### Crystals that contain tin, calculated mean nearest-neighbour distance and effective electron mass

In the table, 17 crystals that contain tin are given with their mean nearest-neighbour distance and effective electron mass, which were obtained from r2SCAN+D3(BJ) calculations in VASP 6.6.1.

```
crystal            structure  mean nearest-neighbour distance (Å)  electron mass (mₑ)
GeSnS4                  P3m1                                 2.49                0.40
Pt2Sn2SeS7                Cm                                 2.45                0.52
HfSn2Se4S2                Cm                                 2.62                0.98
ZrSn3Se3S5                P1                                 2.58                0.49
MgSn5O6                 P4mm                                 2.15                0.37
Ge3SnO8                 Cmmm                                 1.91                0.24
Sn4SeS7                 P3m1                                 2.58                0.39
RbSnCl3     cubic perovskite                                 2.97                0.16
ZrSn3S8                   Cm                                 2.56                0.51
Ba4SnPbO8               Cmmm                                 2.23                0.48
ZrSnSe3S                P3m1                                 2.66                0.44
SnSeS                 P6_3mc                                 2.63                0.35
SnO                   Pmn2_1                                 2.12                0.35
TiSn2Se2S4              P3m1                                 2.55                0.88
HfSn3S8                 C2/m                                 2.55                0.47
SnO2                  P6_3mc                                 2.09                0.27
ZrSn3Se8               P-3m1                                 2.71                0.44
```

Between effective electron mass and mean nearest-neighbour distance, no clear connection can be made out for these crystals. For HfSn2Se4S2, an effective electron mass of 0.98 mₑ is calculated, which is the largest in the table. The smallest effective electron mass is that of RbSnCl3, 0.16 mₑ.